### Values of band gaps calculated for crystals that contain strontium

Calculations with PW91, carried out in Quantum ESPRESSO 7.5, provided the band gaps of the 11 crystals that contain strontium given in the table. The crystal structures were relaxed beforehand with PBE. Unlike the other columns, the mean atomic mass is not obtained from the calculations but from the formula of each crystal.

<table>
<tr><th>crystal</th><th>band gap (eV)</th><th>mean atomic mass (u)</th></tr>
<tr><td>SrMgH4 (Cmc2_1)</td><td>2.8</td><td>19.3</td></tr>
<tr><td>SrMgF4 (Cmc2_1)</td><td>6.8</td><td>31.3</td></tr>
<tr><td>BaSrTi2O6 (P4/mmm)</td><td>1.8</td><td>41.7</td></tr>
<tr><td>SrMgCl4 (Cmc2_1)</td><td>4.9</td><td>42.3</td></tr>
<tr><td>Sr2TiSnO6 (P4/mmm)</td><td>1.9</td><td>43.8</td></tr>
<tr><td>Sr3CrN3 (P6_3/m)</td><td>0.0</td><td>51.0</td></tr>
<tr><td>SrCl2 (rutile)</td><td>5.3</td><td>52.8</td></tr>
<tr><td>SrLuAl4Ge4 (P2/m)</td><td>0.0</td><td>66.1</td></tr>
<tr><td>SrAg2 (Imma)</td><td>0.0</td><td>101.1</td></tr>
<tr><td>Sr2AlIn2Pb (P3m1)</td><td>0.0</td><td>106.5</td></tr>
<tr><td>SrAu5 (P6/mmm)</td><td>0.0</td><td>178.7</td></tr>
</table>

The mean atomic masses and band gaps in the table are broadly anticorrelated: crystals with a higher mean atomic mass mostly show a smaller band gap. Counter to this tendency, the band gap of SrCl2 (5.3 eV) is larger than that of BaSrTi2O6 (1.8 eV), even though the mean atomic mass of SrCl2 is higher (52.8 u vs 41.7 u). The 3 crystals that contain magnesium have a mean band gap of 4.8 eV, whereas the mean for the remaining crystals is 1.1 eV. BaSrTi2O6 and SrMgCl4 have nearly the same mean atomic mass (41.7 u and 42.3 u), but their band gaps differ clearly (1.8 eV and 4.9 eV).

With PW91, band gaps are generally underestimated relative to measured values.